This table holds calculated values, not measured ones: the band gaps of 6 crystals that contain fluorine, obtained with vdW-DF in SIESTA 5.4.2. For the structures themselves I relied on a prior relaxation with r2SCAN+D3(BJ). The mean atomic mass is not a result of the calculations. It follows from the formula.

```
crystal  structure  mean atomic mass (u)  band gap (eV)
AgF         I4/mmm                    63          0.000
AuF         I4/mmm                   108          0.000
LiF         I4/mmm                    13          7.611
HgF         I4/mmm                   110          1.180
CuF         I4/mmm                    41          0.000
SrBiS2F     P4/nmm                    76          0.844
```

If I sort the crystals by band gap, the mean atomic masses show no clear pattern along the list.